Overview of band gap, elastic constant C12, elastic constant C33 and Young's modulus in crystals that contain scandium

This page collects the band gap, elastic constant C12, elastic constant C33 and Young's modulus of 15 crystals that contain scandium, as calculated with PBEsol in the unnamed plane-wave code.

\begin{tabular}{lrrrr}
\hline
crystal & band gap (eV) & C12 (GPa) & C33 (GPa) & Young's modulus (GPa) \\
\hline
Sc2CuAgS4 (I-42m) & 1.4 & 77.02 & 75 & 28.79 \\
LaSc2S4Cl (P4/mmm) & 0.7 & 62.53 & 77 & 44.23 \\
LaScO3 (P-6m2) & 1.5 & 104.02 & 343 & 100.51 \\
Sc3Sb2S (P-3m1) & 0.0 & 43.29 & 128 & 115.72 \\
Y3Sc2InP6 (P3m1) & 0.0 & 52.60 & 153 & 128.21 \\
Sc2Ni3S2 (R-3m) & 0.0 & 75.42 & 170 & 131.24 \\
ScTiSi (P4/nmm) & 0.0 & 107.11 & 229 & 133.66 \\
LaScFeBiO6 (R3) & 0.8 & 123.81 & 131 & 149.13 \\
Li2ScInO4 (I-4m2) & 3.0 & 140.98 & 86 & 157.20 \\
ScAl2InN4 (P-42m) & 2.3 & 140.23 & 240 & 181.48 \\
Lu4ScAl2GaO12 (R3) & 3.6 & 155.29 & 238 & 210.29 \\
Ba2ScSbO6 (P4/mmm) & 0.7 & 79.92 & 253 & 231.75 \\
Y3ScAl4In4N12 (P3m1) & 1.5 & 142.56 & 391 & 249.74 \\
ScAl2GaO6 (R3) & 4.7 & 174.13 & 344 & 274.64 \\
ScNbC2 (R-3m) & 0.0 & 119.11 & 436 & 417.88 \\
\hline
\end{tabular}

Crystals with a higher Young's modulus mostly show a higher elastic constant C33 as well, with some exceptions. This does not hold for Li2ScInO4 and LaScO3. The Young's modulus of Li2ScInO4 is higher (157.20 GPa against 100.51 GPa), but its elastic constant C33 of 86 GPa is lower than the 343 GPa of LaScO3. Averaged over the 4 entries that contain sulfur, the Young's modulus comes to 80.00 GPa, against 203.14 GPa for the remaining crystals.